# Elastic constant C12 and band gap: calculated values for crystals that contain rubidium

The 12 crystals that contain rubidium in this table are compared by elastic constant C12 and band gap. The calculations used PBEsol and were run in VASP.

```json
[
  {"crystal": "Rb2BaMgP2O8", "structure": "P-3m1", "C12 (GPa)": 72, "band gap (eV)": 5.206},
  {"crystal": "Rb2PtCl4", "structure": "P4/mmm", "C12 (GPa)": 5, "band gap (eV)": 1.951},
  {"crystal": "RbIBr2", "structure": "P4/mmm", "C12 (GPa)": 6, "band gap (eV)": 1.181},
  {"crystal": "RbN2", "structure": "I4/mmm", "C12 (GPa)": 29, "band gap (eV)": 0.000},
  {"crystal": "RbMgSb", "structure": "P4/nmm", "C12 (GPa)": 8, "band gap (eV)": 1.063},
  {"crystal": "Cs3RbI4", "structure": "Im-3m", "C12 (GPa)": 7, "band gap (eV)": 3.500},
  {"crystal": "RbZnBi", "structure": "P4/nmm", "C12 (GPa)": 14, "band gap (eV)": 0.000},
  {"crystal": "Rb2NaYCl6", "structure": "Fm-3m", "C12 (GPa)": 9, "band gap (eV)": 5.015},
  {"crystal": "Rb2PtC2", "structure": "P-3m1", "C12 (GPa)": 18, "band gap (eV)": 1.048},
  {"crystal": "RbCaInP2", "structure": "P-4m2", "C12 (GPa)": 21, "band gap (eV)": 0.815},
  {"crystal": "Rb3As5O9", "structure": "P31m", "C12 (GPa)": 9, "band gap (eV)": 2.959},
  {"crystal": "RbAlC2O6", "structure": "R-3", "C12 (GPa)": 33, "band gap (eV)": 4.621}
]
```

Here the elastic constant C12 and the band gap do not vary together in any recognizable way. The 3 crystals that contain oxygen have a mean band gap of 4.262 eV. For the others the mean is 1.619 eV.